## Crystals of space group R3m: elastic constant C44, elastic constant C13, longitudinal speed of sound and Debye temperature

The elastic constant C44, elastic constant C13, longitudinal speed of sound and Debye temperature were calculated for 9 crystals of space group R3m. The method is PET-OMat-S. The program is UPET 0.3.1. These calculations do not show whether all of these crystals can be made. Some exist only on paper.

```json
[
  {"crystal": "Al2In3P5", "C44 (GPa)": 32.0, "C13 (GPa)": 36, "longitudinal speed of sound (km/s)": 5.484, "elastic Debye temperature (K)": 351.3},
  {"crystal": "Co2NiRuSi8", "C44 (GPa)": 53.3, "C13 (GPa)": 123, "longitudinal speed of sound (km/s)": 6.420, "elastic Debye temperature (K)": 423.7},
  {"crystal": "Al4CdAs4Te", "C44 (GPa)": 25.1, "C13 (GPa)": 31, "longitudinal speed of sound (km/s)": 4.890, "elastic Debye temperature (K)": 305.7},
  {"crystal": "ZnTe", "C44 (GPa)": 17.1, "C13 (GPa)": 20, "longitudinal speed of sound (km/s)": 3.537, "elastic Debye temperature (K)": 207.7},
  {"crystal": "CaMnSeS", "C44 (GPa)": 30.7, "C13 (GPa)": 40, "longitudinal speed of sound (km/s)": 5.019, "elastic Debye temperature (K)": 321.9},
  {"crystal": "AlCu3Ag", "C44 (GPa)": 33.4, "C13 (GPa)": 80, "longitudinal speed of sound (km/s)": 4.588, "elastic Debye temperature (K)": 297.3},
  {"crystal": "ZrTiWC2", "C44 (GPa)": 103.7, "C13 (GPa)": 125, "longitudinal speed of sound (km/s)": 6.392, "elastic Debye temperature (K)": 510.8},
  {"crystal": "Cu4SeC4S3N4", "C44 (GPa)": 10.8, "C13 (GPa)": 28, "longitudinal speed of sound (km/s)": 4.806, "elastic Debye temperature (K)": 307.7},
  {"crystal": "GePbTeS", "C44 (GPa)": 16.7, "C13 (GPa)": 20, "longitudinal speed of sound (km/s)": 2.825, "elastic Debye temperature (K)": 172.4}
]
```

The largest value of the longitudinal speed of sound is 6.420 km/s, for Co2NiRuSi8. The smallest is 2.825 km/s, for GePbTeS. The Debye temperature and the longitudinal speed of sound tend to rise together. A higher Debye temperature mostly goes with a higher longitudinal speed of sound. Compare ZrTiWC2 and Co2NiRuSi8. ZrTiWC2 has a higher Debye temperature, 510.8 K against 423.7 K. Yet its longitudinal speed of sound is lower, 6.392 km/s against 6.420 km/s.